Calculated degrees of spin polarisation near the Fermi level of crystals that contain nitrogen

VASP 6.6.1 calculations with SCAN provided the degrees of spin polarisation near the Fermi level of the 11 crystals that contain nitrogen in the table. Before these calculations, the structures had been relaxed with PBEsol. The mean atomic mass given in the table derives from the formula alone.

```
crystal,structure,degree of spin polarisation (%),mean atomic mass (u)
Cr3CN2,Immm,62.88,32.7
HfTiCrN3,P3m1,11.68,53.4
VAlHN2,P-6m2,6.26,21.4
Zr3CrN4,Pm-3m,16.78,47.7
HfCr2CN2,I4/mmm,24.32,53.8
Ti2CrC2N,I4mm,32.78,31.0
Mn2NCl,P-4m2,12.17,39.8
Mn4Sn2CN,P-3m1,18.94,60.4
Sc2MnSiN4,P-6m2,19.45,28.6
SrCoNO2,P4/mmm,4.12,38.5
ZrTi2CrN4,P2/m,3.56,36.9
```

In this table the degree of spin polarisation near the Fermi level and the mean atomic mass show no clear relation. The degree of spin polarisation near the Fermi level is highest for Cr3CN2, at 62.88 %, and lowest for ZrTi2CrN4, at 3.56 %.